The table lists band gap and surface energy for 8 films that contain tellurium, calculated with PBEsol in Quantum ESPRESSO 7.5.

| crystal | crystal structure | film | band gap (eV) | surface energy (J/m²) |
|---|---|---|---|---|
| GeTe(10-10) | NiAs type | 11.0 Å | 0.00 | 0.4 |
| ZnCdHgTe3(100) | Imm2 | 4.5 Å | 1.56 | 0.2 |
| HgTe(100) | zinc blende | 9.2 Å | 0.60 | 0.2 |
| ZnTe(10-10) | P6_3mc | 3.7 Å | 1.95 | 0.3 |
| SnPb4Te5(11-20) | R-3m | 6.8 Å | 0.00 | 0.5 |
| ZrGeTe4(110) | Cmc2_1 | 7.7 Å | 0.57 | 0.6 |
| LaTe(110) | rock salt | 9.0 Å | 0.00 | 0.8 |
| CdPbTeSe(11-20) | R3m | 4.3 Å | 1.46 | 0.2 |

Where the surface energy is higher, the band gap is usually smaller. An exception: ZnTe(10-10) has the higher surface energy (0.3 J/m² against 0.2 J/m² for HgTe(100)) but a larger band gap (1.95 eV against 0.60 eV). In a further exception, the surface energy of ZrGeTe4(110) is higher than that of GeTe(10-10), 0.6 J/m² against 0.4 J/m², while its band gap is larger, 0.57 eV against 0.00 eV.